## Electron affinity, minimum direct gap and ionisation energy of films with (010) faces

The table collects PBE0@PBE results from GPAW 26.7.0 for the electron affinity, minimum direct gap and ionisation energy of 13 films with (010) faces. The structures come from a prior relaxation with PBE.

| crystal | crystal structure | film | electron affinity (eV) | minimum direct gap (eV) | ionisation energy (eV) |
|---|---|---|---|---|---|
| ZrO2(010) | P2_1/c | 7.9 Å | 0.99 | 4.3 | 5.292 |
| Sr2HfO4(010) | Pbam | 5.2 Å | 1.04 | 4.9 | 5.688 |
| CaF2(010) | – | 8 Å, F at the surface | 1.46 | 8.7 | 10.179 |
| YF3(010) | Pnma | 3.5 Å | 1.53 | 9.9 | 11.367 |
| Mg2ZnO3(010) | Immm | 6.4 Å | 2.09 | 4.7 | 6.825 |
| Na2Te(010) | Pnma | 9.6 Å | 2.09 | 3.0 | 5.116 |
| TaNbO5(010) | Cm | 5.8 Å | 2.67 | 5.3 | 7.833 |
| GaAlN2(010) | Cm | 6.3 Å | 2.94 | 4.2 | 7.148 |
| AlIn2As2P(010) | Cm | 8.4 Å | 3.40 | 2.5 | 5.945 |
| Ge5Te3SeS(010) | Cm | 4.1 Å | 3.43 | 2.2 | 5.494 |
| AlGa2As3(010) | Imm2 | 12.2 Å | 3.55 | 2.6 | 5.833 |
| Al2AsP(010) | Cm | 6.0 Å | 4.59 | 1.7 | 6.241 |
| GeSnO4(010) | P2_1/c | 9.9 Å | 6.12 | 3.2 | 9.284 |

Of all crystals listed, GeSnO4(010) shows the largest electron affinity, at 6.12 eV, while ZrO2(010) shows the smallest, at 0.99 eV. The data show a broad trend in which the minimum direct gap is smaller where the electron affinity is larger. YF3(010) departs from this trend: its electron affinity is larger than that of ZrO2(010) (1.53 eV against 0.99 eV), yet its minimum direct gap is larger (9.9 eV against 4.3 eV). For the 3 crystals that contain arsenic, we find a mean electron affinity of 3.85 eV. The remaining crystals average 2.44 eV.